**Density of states near the Fermi level and change in volume per atom of point defects in crystals that contain gallium, calculated values**

Using r2SCAN in VASP 6.6.1, we calculated the density of states near the Fermi level and change in volume per atom of 12 point defects in crystals that contain gallium, which the table below summarizes.

\begin{tabular}{lrrrr}
\hline
crystal & crystal structure & defect & DOS within 0.4 eV of the Fermi level (states/eV per atom) & change in volume (\%) \\
\hline
Ga2In2Sb3P & R3m & 25\% Pb & 0.16 & 5.3 \\
GaMo3 & Pm-3n & Si-doped, cell of 32 atoms & 0.43 & -0.4 \\
GaB2As3 & P3m1 & 25\% Si & 0.17 & -0.7 \\
BaMg14Ga & Amm2 & Cd-doped, cell of 32 atoms & 0.44 & -0.4 \\
SrGaAg2 & R-3m & 25\% Ca & 0.44 & -2.1 \\
MgGaNi2 & Heusler & Mn-doped, cell of 32 atoms & 0.52 & -0.4 \\
GaMo2C & P6\_3/mmc & W-doped, cell of 32 atoms & 0.55 & 0.0 \\
GaInTe2 & R-3m & Ge-doped, cell of 28 atoms & 0.40 & 0.4 \\
Al2GaInSb4 & P222 & Cd-doped, cell of 32 atoms & 0.34 & 0.6 \\
YGa5Co & P4/mmm & Ni-doped, cell of 28 atoms & 0.33 & 0.4 \\
Ga2Cu & P4/mmm & Zn-doped, cell of 24 atoms & 0.25 & 1.4 \\
Ti5Ga4 & P6\_3/mcm & 10\% Hf & 0.97 & 1.9 \\
\hline
\end{tabular}

Across these crystals, the density of states near the Fermi level does not follow the change in volume per atom in any clear way. Values of the density of states near the Fermi level lie between 0.16 states/eV per atom, for Ga2In2Sb3P with 25% Pb, and 0.97 states/eV per atom, for Ti5Ga4 with 10% Hf.